Volumes per atom of crystals that contain tellurium

For 7 crystals that contain tellurium, the volumes per atom given here were computed with rev-vdW-DF2, using VASP. No calculation lies behind the mean atomic mass, which is determined by the composition given in the formula.

```
crystal      structure  mean atomic mass (u)  volume per atom (Å³)
Nb4TeS7           P3m1                  60.3                20.053
Zr2Te2C         I4/mmm                  89.9                26.085
Ge3Te2Se          P3m1                  92.0                25.969
MoSn3Te2Se6         Pm                  98.4                26.169
TiReMo2Te8        Pmm2                 120.6                25.430
InGeBi3Te7        P3m1                 142.3                32.665
HfWTe4           P-6m2                 145.5                27.537
```

At 32.665 Å³, the volume per atom of InGeBi3Te7 is the largest listed, whereas that of Nb4TeS7, at 20.053 Å³, is the smallest. There is a broad tendency for the mean atomic mass to follow the volume per atom, so that a larger volume per atom mostly comes with a higher mean atomic mass. Among the crystals that break the pattern are Zr2Te2C and TiReMo2Te8, where a larger volume per atom for Zr2Te2C (26.085 Å³ against 25.430 Å³) goes with a lower mean atomic mass (89.9 u against 120.6 u).